**Calculated values of mean nearest-neighbour distance, density, reflectance at 589 nm and refractive index at 193 nm across crystals with the zinc-blende structure**

This table collects the calculated mean nearest-neighbour distance, density, reflectance at 589 nm and refractive index at 193 nm of 6 crystals with the zinc-blende structure. VASP serves for all calculations, which use HSE06.

```
crystal  mean nearest-neighbour distance (Å)  density (g/cm³)  reflectance at 589 nm (%)  refractive index at 193 nm
SiC                                     1.88            3.243                         18                         3.6
GaN                                     1.95            6.115                         14                         2.6
BP                                      1.96            3.008                         24                         4.7
BAs                                     2.07            5.246                         25                         4.9
ScN                                     2.11            3.383                         17                         3.1
MgSe                                    2.57            3.266                         13                         2.9
```

The reflectance at 589 nm and the refractive index at 193 nm follow a common trend: where the reflectance at 589 nm is higher, the refractive index at 193 nm is usually higher too. GaN and MgSe illustrate a departure: the reflectance at 589 nm is 14 % for GaN and 13 % for MgSe, but the refractive index at 193 nm of GaN (2.6) is lower than that of MgSe (2.9). Of all entries, BAs shows the highest reflectance at 589 nm, at 25 %, while MgSe shows the lowest reflectance at 589 nm, at 13 %.